The volume per atom and formation energy shown in the table for 17 crystals that contain platinum are not measured but computed, using PBEsol as implemented in VASP. The mean atomic mass requires no calculation of the crystal at all, since it follows from the formula. These calculations cannot tell us whether each of the crystals can be made, and some of them have so far existed only on paper.

\begin{tabular}{lrrr}
\hline
crystal & volume per atom (Å³) & mean atomic mass (u) & formation energy (eV/atom) \\
\hline
Ca2ZrPtO6 (C2/m) & 11.91 & 46.25 & -2.523 \\
Ni5PtSi3 (Amm2) & 11.57 & 63.64 & -0.606 \\
NiPt2Si6 (Immm) & 14.97 & 68.60 & -0.474 \\
Fe3Ni8Pt (Pmmm) & 11.06 & 69.35 & -0.097 \\
FeNiCu5Pt (Amm2) & 11.84 & 78.42 & 0.013 \\
Co2Ni2Pt (R-3m) & 11.65 & 86.07 & 0.058 \\
Al5PtW2 (P4/mmm) & 15.00 & 87.21 & -0.154 \\
NbAlCoPt (Pmmm) & 14.10 & 93.48 & -0.425 \\
NiPtSi (Pm) & 12.74 & 93.95 & -0.653 \\
NiPdPt6Si8 (Cm) & 14.49 & 97.52 & -0.707 \\
Fe3CoNiPt3 (P2/m) & 12.71 & 108.80 & -0.126 \\
Mn2Co3Pt3 (Pmm2) & 12.62 & 108.99 & -0.089 \\
PdPt3Se8 (R-3) & 19.26 & 110.29 & -0.258 \\
Zn4CdAu2Pt (R-3m) & 15.43 & 120.37 & -0.225 \\
Pt2Te2SeS (P3m1) & 20.99 & 126.07 & -0.387 \\
Pt2Si (P-62m) & 14.37 & 139.41 & -0.669 \\
Au2Pt (P6\_3/mmc) & 16.59 & 196.34 & 0.147 \\
\hline
\end{tabular}

The volume per atom ranges from 11.06 Å³ for Fe3Ni8Pt up to 20.99 Å³ for Pt2Te2SeS, so these two crystals mark the smallest and the largest volume per atom in the table. On the whole, the volume per atom and the mean atomic mass rise together: where the volume per atom is larger, the mean atomic mass is mostly higher too, with some exceptions. A counterexample is provided by NiPt2Si6, whose volume per atom of 14.97 Å³ is larger than the 12.62 Å³ of Mn2Co3Pt3, while its mean atomic mass (68.60 u) is nevertheless lower than the 108.99 u of Mn2Co3Pt3. A further exception is Al5PtW2: its volume per atom of 15.00 Å³ is larger than the 12.71 Å³ of Fe3CoNiPt3, yet its mean atomic mass, 87.21 u, is lower than that of Fe3CoNiPt3, 108.80 u. Among the crystals in the table, 8 contain nickel. Their mean volume per atom is 12.63 Å³, whereas the mean for the others is 15.59 Å³.